**Tabulated volume per atom, degree of spin polarisation near the Fermi level and maximum atomic spin moment of crystals of space group P4mm**

Listed below are 7 crystals of space group P4mm together with their volume per atom, degree of spin polarisation near the Fermi level and maximum atomic spin moment, as calculated with PBEsol using VASP. The mean atomic mass in the table is not a calculated result but follows directly from the chemical formula.

| crystal | volume per atom (Å³) | mean atomic mass (u) | degree of spin polarisation (%) | max. spin moment of an atom (μB) |
|---|---|---|---|---|
| CoCuPtRu | 12.53 | 104.66 | 19.32 | 0.432 |
| CoNiSb2O6 | 11.08 | 45.71 | 14.34 | 0.666 |
| TiVCu3Pb3 | 17.96 | 113.88 | 38.60 | 1.949 |
| FeNiHgPb | 16.61 | 130.58 | 58.49 | 2.629 |
| FeCo2Ni2Pt3 | 12.40 | 109.54 | 52.27 | 2.699 |
| Fe6CoNi2Pd | 11.42 | 61.78 | 45.85 | 2.758 |
| Mn2Fe3Ni3Pd2 | 12.16 | 66.63 | 49.67 | 3.534 |

The largest volume per atom in the table belongs to TiVCu3Pb3 (17.96 Å³), the smallest to CoNiSb2O6 (11.08 Å³). For most pairs of crystals, the one with the higher mean atomic mass also has the larger volume per atom. One counterexample is FeNiHgPb, whose mean atomic mass of 130.58 u is higher than that of TiVCu3Pb3 (113.88 u). Its volume per atom of 16.61 Å³ is nevertheless smaller than the 17.96 Å³ found for TiVCu3Pb3. The mean volume per atom is 11.86 Å³ among the 4 crystals that contain cobalt and 15.58 Å³ among the others.